Calculated elastic constant C33 and volume per atom of crystals that contain aluminium

For 12 crystals that contain aluminium, elastic constant C33 and volume per atom were calculated with PET-OMat-S using UPET. The results are given below.

```
crystal        structure  C33 (GPa)  volume per atom (Å³)
Al3CoNiRu           P3m1        349                 12.41
V3Al3N8              P-6        290                 12.61
Ti2AlN          P6_3/mmc        287                 13.27
Al2B2SbN3           P3m1        282                 11.40
Al4Ni3Cu2Ir         P3m1        272                 13.92
AlGaCo2Cu2Ru2       P4mm        230                 12.51
YAl2GaN4           P-42m        215                 12.71
Al2NiAg              R3m        196                 15.00
Al3CoNiAg           P3m1        196                 13.35
Al7As6P              R3m        140                 23.15
TaAl2Cu           I4/mmm        137                 15.48
Al5Sb3As2            R3m        112                 27.48
```

The data show a tendency for elastic constant C33 to decrease as volume per atom increases: entries with a larger volume per atom mostly have a lower elastic constant C33. Compared with AlGaCo2Cu2Ru2, Ti2AlN has a larger volume per atom (13.27 Å³ against 12.51 Å³) but a higher elastic constant C33 (287 GPa against 230 GPa), contrary to the tendency. With almost equal volume per atom values, 12.41 Å³ for Al3CoNiRu and 12.51 Å³ for AlGaCo2Cu2Ru2, the two differ clearly in elastic constant C33: 349 GPa against 230 GPa.